# Table of defect formation energy, maximum shift of a host atom and outward shift of the neighbours for point defects in crystals that contain nitrogen

For 11 point defects in crystals that contain nitrogen, we calculated the defect formation energy, maximum shift of a host atom and outward shift of the neighbours with SevenNet-l3i5, using SevenNet 0.13.0, and collect the results in the following table.

| crystal | crystal structure | defect | defect formation energy (eV) | max. shift of a host atom (Å) | mean outward shift of neighbours (Å) |
|---|---|---|---|---|---|
| ScInN2 | P2/m | In vacancy (site 1 of 2), cell of 23 atoms | 2.8 | 0.132 | 0.107 |
| Si3N4 | P6_3/m | Si vacancy, cell of 27 atoms | 10.9 | 0.240 | 0.174 |
| Ti2AlN | P6_3/mmc | Al-on-Ti antisite, cell of 32 atoms | 1.6 | 0.036 | −0.013 |
| ZrTiN2 | R-3m | N vacancy, cell of 27 atoms | 3.1 | 0.084 | 0.034 |
| TiNb3N4 | P-6m2 | Nb vacancy (site 1 of 2), cell of 31 atoms | 3.9 | 0.112 | 0.100 |
| VW2N3 | R32 | V vacancy, cell of 23 atoms | 1.2 | 0.097 | 0.036 |
| GaInN2 | R3m | In vacancy, cell of 27 atoms | 6.0 | 0.202 | 0.051 |
| InAlN2 | R-3m | In-on-Al antisite, cell of 28 atoms | 3.3 | 0.139 | 0.138 |
| Hf3TiN4 | Pm-3m | Hf vacancy, cell of 31 atoms | 2.7 | 0.078 | 0.075 |
| ZnSiN2 | R3m | Si-on-N antisite (next to 3 Si and 1 Zn), cell of 28 atoms | 4.3 | 0.411 | 0.286 |
| AlGaPN | P3m1 | Ga-on-N antisite, cell of 36 atoms | 1.9 | 0.390 | 0.278 |

Looking down the table, one sees that the maximum shift of a host atom mostly follows the outward shift of the neighbours: crystals with a larger outward shift of the neighbours usually have a larger maximum shift of a host atom. The In vacancy in ScInN2 is an exception to this trend: its outward shift of the neighbours is larger than that of the In vacancy in GaInN2 (0.107 Å against 0.051 Å), yet its maximum shift of a host atom is smaller (0.132 Å against 0.202 Å). The tendency is broken again by the Hf vacancy in Hf3TiN4 and the V vacancy in VW2N3. For the Hf vacancy in Hf3TiN4 we find a larger outward shift of the neighbours than for the V vacancy in VW2N3, namely 0.075 Å against 0.036 Å, and yet a maximum shift of a host atom of 0.078 Å, which is smaller than the 0.097 Å found for the V vacancy in VW2N3. Among the crystals in the table, the Si-on-N antisite in ZnSiN2 has the largest outward shift of the neighbours (0.286 Å) and the Al-on-Ti antisite in Ti2AlN has the smallest outward shift of the neighbours (−0.013 Å). The 4 crystals that contain titanium have a mean outward shift of the neighbours of 0.049 Å, compared with 0.153 Å for the remaining crystals. Each defect is neutral, and its energy is computed for atoms exchanged with the pure elements.